All entries in the table come from PBEsol calculations in VASP and give the band gap, transverse speed of sound and elastic constant C11 of 11 crystals of three elements.

| crystal | structure | band gap (eV) | transverse speed of sound (km/s) | C11 (GPa) |
|---|---|---|---|---|
| RbYTe2 | R-3m | 1.16 | 1.89 | 55.14 |
| NiPt2Re | P4/mmm | 0.00 | 2.38 | 399.66 |
| CoSbS | P2_13 | 0.50 | 3.54 | 290.28 |
| Ga2SbAs | P3m1 | 0.00 | 2.48 | 105.23 |
| SiSn6O8 | F-43m | 1.29 | 2.01 | 61.70 |
| AlGa3Se6 | R3 | 0.00 | 2.08 | 122.43 |
| TiTaCu | P4/nmm | 0.00 | 2.48 | 214.00 |
| BaVO3 | cubic perovskite | 0.00 | 4.27 | 326.35 |
| Zn4TeSe3 | P-43m | 0.99 | 2.24 | 84.23 |
| SrHfN2 | R-3m | 0.17 | 3.76 | 342.70 |
| MnCoS | half-Heusler | 0.00 | 1.74 | 192.13 |

Crystals with a higher transverse speed of sound tend to have a higher elastic constant C11 as well. Exceptions exist. One is CoSbS, whose transverse speed of sound of 3.54 km/s is higher than the 2.38 km/s of NiPt2Re, while its elastic constant C11 of 290.28 GPa is lower than the 399.66 GPa of NiPt2Re.

The same kind of exception is seen for Zn4TeSe3 relative to MnCoS. The transverse speed of sound of Zn4TeSe3 is higher at 2.24 km/s versus 1.74 km/s, yet its elastic constant C11 of 84.23 GPa is lower than the 192.13 GPa found for MnCoS. RbYTe2 sits at the bottom of the elastic constant C11 range with 55.14 GPa, and NiPt2Re at the top with 399.66 GPa.